**Minimum direct gaps of crystals of space group Imm2**

We calculated the minimum direct gaps of 9 crystals of space group Imm2. The method was r2SCAN, and the program was VASP. The atomic positions and cells had been relaxed with PBE+D3(BJ) before these runs. The mean atomic mass comes from the formula alone, not from the calculations.

```json
[
  {"crystal": "AlB7N8", "mean atomic mass (u)": 13, "minimum direct gap (eV)": 3.408},
  {"crystal": "Al3B5N8", "mean atomic mass (u)": 15, "minimum direct gap (eV)": 2.051},
  {"crystal": "Sc2CO5", "mean atomic mass (u)": 23, "minimum direct gap (eV)": 2.678},
  {"crystal": "As2CO5", "mean atomic mass (u)": 30, "minimum direct gap (eV)": 1.161},
  {"crystal": "Sb2CO5", "mean atomic mass (u)": 42, "minimum direct gap (eV)": 1.682},
  {"crystal": "AlB3As4", "mean atomic mass (u)": 45, "minimum direct gap (eV)": 0.985},
  {"crystal": "WMo3S8", "mean atomic mass (u)": 61, "minimum direct gap (eV)": 1.641},
  {"crystal": "NbReMo2Se8", "mean atomic mass (u)": 92, "minimum direct gap (eV)": 1.294},
  {"crystal": "W3MoSe8", "mean atomic mass (u)": 107, "minimum direct gap (eV)": 1.320}
]
```

In most cases, a crystal with a larger minimum direct gap has a lower mean atomic mass. This is a tendency, not a law. Among the departures from this tendency is WMo3S8. Its minimum direct gap of 1.641 eV exceeds the 1.161 eV of As2CO5, whereas its mean atomic mass (61 u) is higher than the 30 u found for As2CO5.